Here are bulk modulus and formation energy for 17 crystals that contain chlorine. The calculations used PET-MAD-S 1.6 and were carried out in UPET 0.3.1.

<table>
<tr><th>crystal</th><th>structure</th><th>bulk modulus (GPa)</th><th>formation energy (eV/atom)</th></tr>
<tr><td>CsRbSCl6</td><td>P4_2/mmc</td><td>12.74</td><td>-1.24</td></tr>
<tr><td>CsKTeCl6</td><td>F-43m</td><td>12.76</td><td>-1.50</td></tr>
<tr><td>RbKSr2Cl6</td><td>Cmmm</td><td>23.20</td><td>-2.59</td></tr>
<tr><td>CsSnBrCl2</td><td>P4/mmm</td><td>23.62</td><td>-1.59</td></tr>
<tr><td>Na6ICl5</td><td>Cmmm</td><td>25.17</td><td>-1.99</td></tr>
<tr><td>Ca2SbCl</td><td>P3m1</td><td>28.92</td><td>-1.72</td></tr>
<tr><td>Cs2AgAsCl6</td><td>Fm-3m</td><td>30.59</td><td>-1.44</td></tr>
<tr><td>RbHgCl3</td><td>cubic perovskite</td><td>32.42</td><td>-1.38</td></tr>
<tr><td>Na2Zr3Cl8</td><td>R3m</td><td>33.30</td><td>-1.91</td></tr>
<tr><td>NaAgBrCl</td><td>R3m</td><td>34.49</td><td>-1.30</td></tr>
<tr><td>YBi3Cl12</td><td>Im-3m</td><td>35.72</td><td>-1.44</td></tr>
<tr><td>BaPbCl2F2</td><td>R-3m</td><td>36.40</td><td>-2.56</td></tr>
<tr><td>LuYCl6</td><td>Fm-3m</td><td>37.97</td><td>-2.54</td></tr>
<tr><td>SrCl2</td><td>fluorite</td><td>38.79</td><td>-2.88</td></tr>
<tr><td>Th2BrN2Cl</td><td>P2_1/m</td><td>63.63</td><td>-2.39</td></tr>
<tr><td>In2H2ClF3</td><td>Fmmm</td><td>65.96</td><td>-1.48</td></tr>
<tr><td>Zr2Ge2PCl</td><td>P4mm</td><td>111.48</td><td>-0.99</td></tr>
</table>

Knowing the bulk modulus of a crystal here says little about its formation energy. The formation energy ranges from -2.88 eV/atom for SrCl2 to -0.99 eV/atom for Zr2Ge2PCl. YBi3Cl12 and BaPbCl2F2 have nearly the same bulk modulus, 35.72 GPa and 36.40 GPa. Their formation energies differ clearly, at -1.44 eV/atom and -2.56 eV/atom.